## Worked example: mean nearest-neighbour distances of crystals that contain indium

This table gives calculated values of mean nearest-neighbour distances for 13 crystals that contain indium. The calculations were done with r2SCAN in the unnamed code. Only the mean atomic mass column was not calculated in this way: it is taken from the formula.

```
crystal,structure,mean nearest-neighbour distance (Å),mean atomic mass (u)
Ga3In5,Fmmm,3.084,97.9
InMo,P4/nmm,2.788,105.4
InAu,P4/nmm,2.782,155.9
In6Sb3As2P,Cm,2.669,102.9
In2SbP,P-4m2,2.656,95.6
AlIn2P3,Imm2,2.430,58.3
ZrInN2,P4/nmm,2.288,58.5
ZrHfIn2N4,Imma,2.279,69.4
ZrHf3In4N8,I4mm,2.274,74.9
HfInN2,P4/nmm,2.270,80.3
In4PN3,P3m1,2.209,66.5
In2Ag2SO3,Pm,2.198,65.7
InN,zinc blende,2.165,64.4
```

The largest mean nearest-neighbour distance in this table is that of Ga3In5, 3.084 Å, while the smallest is that of InN, 2.165 Å. As a rule, crystals with a larger mean nearest-neighbour distance also have a higher mean atomic mass, though there are exceptions. Compared with HfInN2, AlIn2P3 has the larger mean nearest-neighbour distance (2.430 Å against 2.270 Å), yet its mean atomic mass of 58.3 u is lower than the 80.3 u of HfInN2. The mean nearest-neighbour distance of InMo is 2.788 Å, very close to the 2.782 Å of InAu. Their mean atomic mass, on the other hand, is quite different, at 105.4 u and 155.9 u.

These results do not show whether each crystal can be made in practice, and some of them are known only on paper.